Calculated density of states near the Fermi level and maximum atomic spin moment for point defects in crystals that contain rhodium

We calculated the density of states near the Fermi level and maximum atomic spin moment of 8 point defects in crystals that contain rhodium with PBE in VASP 6.6.1, and the table collects the results.

| crystal | crystal structure | defect | DOS within 0.4 eV of the Fermi level (states/eV per atom) | max. spin moment of an atom (μB) |
|---|---|---|---|---|
| Al2CuRh | P4/mmm | 25% Fe | 0.4 | 0.2 |
| Al4CoRhRu2 | P4/mmm | 12.5% Mo | 0.5 | 1.2 |
| Al3CoPtRh | P4mm | Pt-on-Co antisite, cell of 24 atoms | 0.4 | 0.9 |
| Co3Rh2Ru | P3m1 | 8.33% Ni | 1.2 | 1.8 |
| Al6CoRh3Ru2 | Pmmm | 16.7% Fe | 0.4 | 1.7 |
| Al4CuRh | I422 | Mn-doped, cell of 24 atoms | 0.5 | 2.0 |
| Co2NiRh | Pmm2 | 6.25% Ru | 1.2 | 1.9 |
| CoRh | WC type | Rh-on-Co antisite, cell of 36 atoms | 1.3 | 2.0 |

A higher density of states near the Fermi level tends to go with a larger maximum atomic spin moment in this table. The tendency does not hold for Co3Rh2Ru with 8.33% Ni and Mn-doped Al4CuRh. Although Co3Rh2Ru with 8.33% Ni has the higher density of states near the Fermi level, 1.2 states/eV per atom compared with 0.5 states/eV per atom, its maximum atomic spin moment of 1.8 μB is smaller than the 2.0 μB of Mn-doped Al4CuRh. Of the crystals listed, 5 contain aluminium. Their mean maximum atomic spin moment is 1.2 μB, compared with 1.9 μB for the others.